Below you find the elastic constant C13, elastic constant C11 and maximum zone-centre phonon frequency without LO shift of 14 crystals of two elements. None of these values were measured. They were calculated with MACE-MPA-0 in MACE. The average atomic mass is given for reference. It follows from the formula of each crystal.

| crystal | structure | C13 (GPa) | C11 (GPa) | max. phonon at Γ, no LO shift (cm⁻¹) | mean atomic mass (u) |
|---|---|---|---|---|---|
| W4C3 | R-3m | 285.71 | 450 | 506.4 | 110 |
| Mn2N | P-31m | 48.05 | 209 | 477.4 | 41 |
| WP | WC type | 243.00 | 423 | 313.9 | 107 |
| Ni3Pd4 | R-3m | 111.49 | 273 | 261.0 | 86 |
| NbP | WC type | 134.39 | 304 | 259.8 | 62 |
| Ti3W4 | I4mm | 108.50 | 260 | 234.2 | 126 |
| V7Cu | I4/mmm | 126.12 | 227 | 233.4 | 53 |
| CuIr | WC type | 137.93 | 444 | 214.7 | 128 |
| Pd5Ge2 | R-3m | 107.34 | 169 | 214.3 | 97 |
| AlPd8 | I4/mmm | 136.78 | 236 | 204.3 | 98 |
| Zr7Co6 | R-3m | 102.98 | 214 | 203.2 | 76 |
| YGa5 | P6/mmm | 39.09 | 65 | 199.9 | 73 |
| Nb3Au4 | I4/mmm | 146.82 | 178 | 161.3 | 152 |
| CrSn2 | P6_422 | 30.18 | 58 | 147.2 | 96 |

Let us start with the maximum zone-centre phonon frequency without LO shift. W4C3 has the highest maximum zone-centre phonon frequency without LO shift in the table, at 506.4 cm⁻¹. CrSn2 has the lowest, at 147.2 cm⁻¹. A pattern appears when we sort by elastic constant C11. As the elastic constant C11 becomes higher, the maximum zone-centre phonon frequency without LO shift mostly becomes higher. Some crystals may break the pattern. Here is one exception. The elastic constant C11 of CuIr is 444 GPa, and that of Mn2N is 209 GPa. So CuIr has the higher elastic constant C11. But the maximum zone-centre phonon frequency without LO shift of CuIr is lower: 214.7 cm⁻¹, compared with 477.4 cm⁻¹ for Mn2N. A similar elastic constant C11 does not mean a similar maximum zone-centre phonon frequency without LO shift. W4C3 has 450 GPa and CuIr has 444 GPa. Yet their maximum zone-centre phonon frequency without LO shift values are 506.4 cm⁻¹ and 214.7 cm⁻¹.